**Elastic constant C11, mean nearest-neighbour distance, elastic constant C13 and elastic constant C12 of crystals of four elements**

Each row holds one of 19 crystals of four elements, together with its elastic constant C11, mean nearest-neighbour distance, elastic constant C13 and elastic constant C12. The values come from MACE-MPA-0 calculations run in MACE.

\begin{tabular}{lrrrrr}
\hline
crystal & structure & C11 (GPa) & mean nearest-neighbour distance (Å) & C13 (GPa) & C12 (GPa) \\
\hline
HfTaNb2C4 & P-6m2 & 393.9 & 2.131 & 140.5 & 321.0 \\
TiCo6SiGe5 & P6mm & 303.6 & 2.429 & 115.5 & 127.5 \\
ScIr6AsP3 & P-6 & 297.2 & 2.334 & 206.2 & 180.6 \\
ScRh6AsP3 & P-6 & 282.7 & 2.379 & 144.8 & 122.9 \\
Ba2CaSn3O9 & P4/mmm & 257.8 & 2.231 & 77.0 & 84.3 \\
Cs2NbSbO6 & P4/mmm & 243.6 & 2.254 & 64.2 & 71.3 \\
NdTiSO2 & P4/mmm & 237.7 & 2.229 & 79.7 & 151.8 \\
Sr2HfPbO6 & P4/mmm & 235.2 & 2.252 & 70.5 & 102.9 \\
NaHf2BiO6 & R3 & 231.6 & 2.123 & 68.0 & 93.3 \\
NaLiFe4O6 & P-3m1 & 228.5 & 2.111 & 77.3 & 117.1 \\
MgAl2PbO6 & P4/mmm & 215.0 & 2.029 & 102.2 & 106.5 \\
Sc2CoSnO6 & P-6m2 & 203.1 & 2.029 & 117.6 & 168.3 \\
NaTi2BiO6 & P4mm & 185.7 & 1.964 & 34.9 & 21.6 \\
ZnAlSeN & R3m & 146.1 & 2.097 & 69.7 & 67.5 \\
Zn4CdAu2Pt & R-3m & 142.6 & 2.668 & 60.4 & 95.7 \\
Ga3CuP2S2 & P-4m2 & 134.2 & 2.346 & 58.3 & 33.9 \\
ZnAg2SnO4 & P-3m1 & 130.2 & 2.095 & 75.2 & 61.5 \\
Zr2HfTiSe8 & I-42m & 98.0 & 2.599 & 44.3 & 84.7 \\
SmYAu2Bi4 & P4mm & 72.1 & 3.163 & 49.2 & 35.3 \\
\hline
\end{tabular}

Crystals with a higher elastic constant C12 mostly have a higher elastic constant C13 as well, though the rule does not hold for every pair. Not every pair follows this. Zn4CdAu2Pt has a higher elastic constant C12 than ZnAg2SnO4, 95.7 GPa against 61.5 GPa, yet its elastic constant C13 is lower: 60.4 GPa against 75.2 GPa. Zr2HfTiSe8 and ZnAlSeN form a further exception. The elastic constant C12 of Zr2HfTiSe8, 84.7 GPa, is higher than the 67.5 GPa of ZnAlSeN, whereas the elastic constant C13 of Zr2HfTiSe8, 44.3 GPa, is lower than the 69.7 GPa of ZnAlSeN.